Computed formation energy and density of crystals that contain iodine

Here we have 12 crystals that contain iodine, and the table gives their formation energy and density as we calculate them with SevenNet-0+D3(BJ) in SevenNet 0.13.0.

\begin{tabular}{lrrr}
\hline
crystal & structure & formation energy (eV/atom) & density (g/cm³) \\
\hline
Hg3PIO4 & P2\_13 & -1.1571 & 8.700 \\
HgI & I4/mmm & -0.4741 & 7.736 \\
CuAgI2 & P-4m2 & -0.3510 & 5.887 \\
CdI2 & P6\_3mc & -0.8970 & 5.691 \\
LaYGeI2 & R3m & -1.4838 & 5.249 \\
Ti2IBrN2 & Pmm2 & -1.4799 & 4.808 \\
Sc2I3Br3 & R3 & -1.8158 & 4.285 \\
RbI & CsCl type & -1.7816 & 4.224 \\
SbI3F8 & P-1 & -1.6634 & 4.193 \\
CsSrI3 & cubic perovskite & -1.9260 & 3.870 \\
SbI3Cl3F5 & P1 & -1.2461 & 3.666 \\
Li6PIO5 & F-43m & -2.2103 & 3.133 \\
\hline
\end{tabular}

CuAgI2 has the highest formation energy in the table, -0.3510 eV/atom, and Li6PIO5 has the lowest, -2.2103 eV/atom. When the formation energy goes up, the density mostly goes up with it. One exception shows up with SbI3Cl3F5 and Sc2I3Br3: SbI3Cl3F5 has the higher formation energy (-1.2461 eV/atom against -1.8158 eV/atom), and still its density is lower, 3.666 g/cm³ against 4.285 g/cm³. The same thing happens with CuAgI2 and Hg3PIO4. Going from Hg3PIO4 to CuAgI2, the formation energy rises from -1.1571 eV/atom to -0.3510 eV/atom, and still the density of CuAgI2, at 5.887 g/cm³, is lower than the 8.700 g/cm³ of Hg3PIO4.